**Calculated volume per atom, minimum direct gap and effective hole mass for crystals that contain sulfur**

Below are 16 crystals that contain sulfur. For each, the table gives volume per atom, minimum direct gap and effective hole mass, calculated with LDA in CP2K. Keep in mind one limit. These calculations cannot tell whether every crystal here can be made. Some of them exist only on paper.

<table>
<tr><th>crystal</th><th>structure</th><th>volume per atom (Å³)</th><th>minimum direct gap (eV)</th><th>hole mass (mₑ)</th></tr>
<tr><td>Sb4Se3S3</td><td>Pmn2_1</td><td>24.677</td><td>0.83</td><td>1.1</td></tr>
<tr><td>CaS</td><td>rock salt</td><td>21.883</td><td>2.99</td><td>0.4</td></tr>
<tr><td>Y2CdS4</td><td>spinel</td><td>23.992</td><td>0.83</td><td>0.5</td></tr>
<tr><td>MgPbSeS</td><td>R3m</td><td>22.356</td><td>0.94</td><td>0.3</td></tr>
<tr><td>Zn3Cd3SeS5</td><td>Cm</td><td>21.931</td><td>1.12</td><td>0.3</td></tr>
<tr><td>Sc3InSe3S3</td><td>R3m</td><td>21.787</td><td>1.47</td><td>0.6</td></tr>
<tr><td>LaSF</td><td>P4/nmm</td><td>18.152</td><td>1.15</td><td>0.6</td></tr>
<tr><td>Sb4Se3S3</td><td>Pm</td><td>24.748</td><td>0.92</td><td>0.5</td></tr>
<tr><td>SnSeS</td><td>P1</td><td>23.105</td><td>0.86</td><td>0.5</td></tr>
<tr><td>Ca3GeS</td><td>Pnma</td><td>26.455</td><td>0.71</td><td>0.8</td></tr>
<tr><td>Sc2AlGaS6</td><td>R3</td><td>18.681</td><td>1.76</td><td>0.4</td></tr>
<tr><td>Sc2CdS4</td><td>spinel</td><td>21.178</td><td>0.66</td><td>0.4</td></tr>
<tr><td>Cd4TeS3</td><td>P-43m</td><td>26.480</td><td>0.52</td><td>0.2</td></tr>
<tr><td>Ga2CdS4</td><td>spinel</td><td>19.535</td><td>1.55</td><td>0.7</td></tr>
<tr><td>Zn3Se2S</td><td>P3m1</td><td>20.754</td><td>1.30</td><td>0.2</td></tr>
<tr><td>Zn4Te2SeS</td><td>P-42m</td><td>23.634</td><td>0.89</td><td>0.2</td></tr>
</table>

Crystals with a larger minimum direct gap mostly have a smaller volume per atom. The trend is not strict. Sb4Se3S3 (Pm) goes against this. Its minimum direct gap is larger than that of Sc2CdS4, 0.92 eV against 0.66 eV. Yet its volume per atom is larger: 24.748 Å³ against 21.178 Å³. Compare the two ends. CaS shows the largest minimum direct gap, 2.99 eV. Cd4TeS3 shows the smallest minimum direct gap, 0.52 eV.